### Calculated density, formation energy and mean nearest-neighbour distance for crystals that contain phosphorus

The table lists the density, formation energy and mean nearest-neighbour distance of 10 crystals that contain phosphorus, calculated with rVV10 in the unnamed plane-wave code. The mean atomic mass is obtained from the formula alone and is not an outcome of the calculations.

```
crystal,mean atomic mass (u),density (g/cm³),formation energy (eV/atom),mean nearest-neighbour distance (Å)
Al2B2PN3 (P-6m2),18.57,2.0,0.93,1.862
AlBP2 (P-3m1),24.93,2.9,0.15,2.218
SiGeP2 (P3m1),40.67,2.8,-0.06,2.322
B6P5N (P-62m),19.48,2.0,-0.12,1.728
AuBiPCl (R3m),118.09,7.3,-0.12,2.675
ZnSiP2 (P3m1),38.85,3.3,-0.19,2.277
AlGaSbP (P3m1),62.36,4.0,-0.23,2.480
Al3B5P2N6 (P3m1),17.56,2.2,-0.28,1.719
InSnPBr (R3m),86.10,5.1,-0.39,2.895
ZnIn2P2Cl2 (R3m),61.12,3.8,-0.42,2.604
```

In most of the table, where the mean atomic mass is higher, the mean nearest-neighbour distance is larger as well. Compare B6P5N (mean atomic mass 19.48 u, mean nearest-neighbour distance 1.728 Å) with Al2B2PN3 (mean atomic mass 18.57 u, mean nearest-neighbour distance 1.862 Å). The mean atomic mass is higher for B6P5N, but the mean nearest-neighbour distance is smaller, contrary to the tendency. No crystal in the table exceeds the mean nearest-neighbour distance of InSnPBr, which is 2.895 Å, and none falls below that of Al3B5P2N6, which is 1.719 Å.